### Table of mean nearest-neighbour distance and shear modulus for crystals of four elements

The table lists 19 crystals of four elements together with their mean nearest-neighbour distance and shear modulus, calculated with SevenNet-0 in SevenNet 0.13.0. The mean atomic mass is determined by the formula alone and requires no calculation.

| crystal | mean atomic mass (u) | mean nearest-neighbour distance (Å) | shear modulus (GPa) |
|---|---|---|---|
| TaNb5C3N3 (Cm) | 60.3 | 2.1918 | 112.97 |
| BaCaHf2O6 (Fm-3m) | 63.0 | 2.2498 | 97.26 |
| BaTi2SnO6 (Fm-3m) | 44.8 | 2.1615 | 89.53 |
| NaLaTi2O6 (P4/mmm) | 35.4 | 2.1004 | 83.51 |
| La2LuAlO6 (C2/m) | 57.6 | 2.0568 | 54.74 |
| Mn6AlGaC2 (P4/mmm) | 45.0 | 2.0606 | 39.87 |
| LaMnCoSi2 (I-4m2) | 61.8 | 2.5013 | 39.46 |
| Li3LaAsP (P3m1) | 44.3 | 2.6612 | 32.11 |
| NiPtIr2Ge4 (Pm) | 116.1 | 2.4680 | 29.88 |
| BaHfO2F2 (R3m) | 64.3 | 2.2113 | 27.21 |
| CaZn2CdO4 (Pm) | 43.4 | 2.0596 | 21.56 |
| ZnAlGaSe4 (I-4) | 68.3 | 2.4455 | 20.29 |
| MgCd2Cu3P4 (P-42m) | 56.4 | 2.4459 | 19.54 |
| SrMnAgAs2 (I-4m2) | 80.1 | 2.7978 | 13.83 |
| CaTiBePb2 (P4/nmm) | 102.3 | 2.7608 | 12.61 |
| Cd7Te4Se2S (Cm) | 106.2 | 2.7119 | 10.15 |
| Cs2Sr2BrCl5 (I4/mmm) | 69.8 | 3.1133 | 9.58 |
| Cu4SiGeTe6 (Cm) | 93.4 | 2.5731 | 8.48 |
| Cu2SnPbTe4 (I-4) | 120.4 | 2.7043 | 6.55 |

The shear modulus ranges from 6.55 GPa for Cu2SnPbTe4 to 112.97 GPa for TaNb5C3N3. The shear modulus and the mean nearest-neighbour distance tend to move in opposite directions across the table. A counterexample is provided by BaCaHf2O6 and CaZn2CdO4. The shear modulus is 97.26 GPa for BaCaHf2O6 and 21.56 GPa for CaZn2CdO4, so that of BaCaHf2O6 is higher. The mean nearest-neighbour distance is 2.2498 Å for BaCaHf2O6 and 2.0596 Å for CaZn2CdO4, so that of BaCaHf2O6 is larger. The mean shear modulus is 71.33 GPa over the 3 crystals that contain barium and 32.20 GPa over the remaining ones.